**Formation energy, mean nearest-neighbour distance and density for a set of crystals that contain germanium**

For 10 crystals that contain germanium, the formation energy, mean nearest-neighbour distance and density were calculated with LDA, using VASP 6.6.1. The values are collected below. The column for mean atomic mass is taken from the formula alone.

| crystal | structure | formation energy (eV/atom) | mean nearest-neighbour distance (Å) | mean atomic mass (u) | density (g/cm³) |
|---|---|---|---|---|---|
| Si7Ge3SnC5 | Cm | 0.38 | 2.013 | 37.1 | 4.4 |
| Nb2Si2Ge3C | Cmm2 | 0.23 | 2.223 | 59.0 | 6.1 |
| SiGe3Sn2 | P3m1 | 0.08 | 2.530 | 80.6 | 5.2 |
| OsGe | P2_13 | 0.07 | 2.434 | 131.4 | 15.0 |
| GeBi2Te4 | I-4m2 | -0.04 | 2.986 | 143.0 | 7.4 |
| GeBi2Te2Se2 | Imm2 | -0.12 | 2.769 | 129.1 | 7.3 |
| Pd2GePb | Pmn2_1 | -0.39 | 2.566 | 123.2 | 11.5 |
| ZrVSiGe | Pmm2 | -0.45 | 2.540 | 60.7 | 6.4 |
| ZrPtGe2 | Pmma | -0.64 | 2.637 | 107.9 | 10.7 |
| YGeSbSe4 | I-4m2 | -0.75 | 2.796 | 85.6 | 5.7 |

As a tendency, the crystals with the higher formation energies are those with the smaller mean nearest-neighbour distances, with some exceptions. This does not hold for GeBi2Te4 against ZrVSiGe. With -0.04 eV/atom its formation energy is higher than the -0.45 eV/atom of ZrVSiGe, but its mean nearest-neighbour distance is larger: 2.986 Å compared with 2.540 Å. The mean nearest-neighbour distance ranges from 2.013 Å for Si7Ge3SnC5 up to 2.986 Å for GeBi2Te4.